We ran PBEsol calculations in VASP 6.6.1 for 15 films that contain zirconium, and the table shows the resulting work function, density of states near the Fermi level and surface energy.

| crystal | crystal structure | film | work function (eV) | DOS within 0.2 eV of the Fermi level (states/eV per atom) | surface energy (J/m²) |
|---|---|---|---|---|---|
| ZrHf5(11-20) | P-6m2 | 4.7 Å | 3.43 | 1.190 | 2.0 |
| ZrGe(100) | NiAs type | 5.6 Å | 4.00 | 1.099 | 1.7 |
| CaZrCo4Si4(010) | C2/m | 3.8 Å | 4.32 | 1.071 | 2.2 |
| ZrSi2(001) | Fddd | 6.7 Å | 3.57 | 0.731 | 1.9 |
| ZrTiSi2(010) | Pmc2_1 | 10.3 Å | 3.80 | 0.720 | 2.5 |
| ZrWC(11-20) | P3m1 | 6.2 Å | 3.30 | 0.640 | 2.9 |
| ZrSi(110) | Cmcm | 13.9 Å | 2.79 | 0.626 | 2.6 |
| ZrTi4N5(001) | Immm | 15.2 Å | 3.06 | 0.454 | 2.9 |
| ZrTi5N6(100) | C2/m | 12.8 Å | 3.06 | 0.421 | 1.7 |
| ZrVC2(11-20) | R-3m | 6.2 Å | 3.54 | 0.410 | 3.0 |
| Zr2VCN2(010) | Imm2 | 9.0 Å | 3.03 | 0.383 | 1.4 |
| Zr2TaC2N(001) | I4/mmm | 6.8 Å | 3.14 | 0.288 | 1.8 |
| Zr4TaC5(110) | I4/mmm | 9.2 Å | 3.77 | 0.200 | 1.7 |
| ZrC(001) | rock salt | 11.7 Å | 4.20 | 0.182 | 1.8 |
| ZrHf2C3(010) | Immm | 9.3 Å | 4.07 | 0.158 | 1.9 |

Of all entries, ZrSi(110) has the smallest work function and CaZrCo4Si4(010) the largest, at 2.79 eV and 4.32 eV respectively. The surface energy does not follow the work function in any obvious pattern within this set. For ZrSi2(001) and ZrVC2(11-20) the work function is almost the same (3.57 eV versus 3.54 eV), yet the surface energy of ZrSi2(001) is 1.9 J/m² and that of ZrVC2(11-20) is 3.0 J/m². The mean work function is 3.07 eV for the 4 crystals that contain nitrogen and 3.71 eV for all the others.